We calculated the electron affinity, minimum direct gap and ionisation energy of 18 sheets that contain bismuth at the HSE06@PBE level with GPAW. The values are listed in the table below. The structures employed here were taken from earlier relaxations performed with PBE+D3(BJ).

| crystal | form | electron affinity (eV) | minimum direct gap (eV) | ionisation energy (eV) |
|---|---|---|---|---|
| Bi2S3 | turned 180°, S over S | 5.1 | 1.671 | 6.641 |
| Bi2Se2S | 2 layers | 4.9 | 0.904 | 5.805 |
| Bi2Se3 | single layer | 4.8 | 1.757 | 6.259 |
| Bi4TeSe5 | single layer | 4.7 | 1.868 | 6.163 |
| Bi2TeSe2 | 3 layers | 4.6 | 1.069 | 5.683 |
| Bi2BrClO2 | 2 layers | 4.6 | 3.395 | 7.929 |
| Bi2Te2S | 3 layers | 4.5 | 0.697 | 5.148 |
| Bi2S2O | 2 layers | 4.3 | 0.914 | 5.221 |
| LiBiCl4 | 3 layers | 4.3 | 4.020 | 8.102 |
| BiSbSe2I2 | single layer | 4.3 | 2.215 | 6.410 |
| Bi3SbTe6 | 2 layers | 4.2 | 0.803 | 5.012 |
| Bi2Te3 | parallel, Te over a deeper Te | 4.2 | 0.869 | 5.060 |
| Bi5SbTe9 | 2 layers | 4.2 | 0.822 | 5.002 |
| LaBiS2O | single layer | 4.1 | 1.280 | 5.407 |
| BiSb3Te5Se | single layer | 4.1 | 1.328 | 5.109 |
| BiBr3 | single layer | 4.0 | 3.925 | 7.712 |
| BiI3 | 2 layers | 3.7 | 3.156 | 6.848 |
| BiAsN2F2 | single layer | 3.4 | 3.322 | 6.690 |

Across the table, the ionisation energy is highest for LiBiCl4 (8.102 eV) and lowest for Bi5SbTe9 (5.002 eV). In most cases, a crystal whose minimum direct gap is larger also has an ionisation energy that is higher. BiSb3Te5Se and Bi2Se2S provide a counterexample. The minimum direct gap of BiSb3Te5Se is larger (1.328 eV against 0.904 eV), but the ionisation energy of BiSb3Te5Se is lower (5.109 eV against 5.805 eV). Bi4TeSe5 and Bi2S3 also run counter to the trend: although the minimum direct gap of Bi4TeSe5 is larger (1.868 eV compared with 1.671 eV), its ionisation energy, at 6.163 eV, is lower than that of Bi2S3, at 6.641 eV. The mean ionisation energy is 5.311 eV for the 7 crystals that contain tellurium and 6.639 eV for those that do not.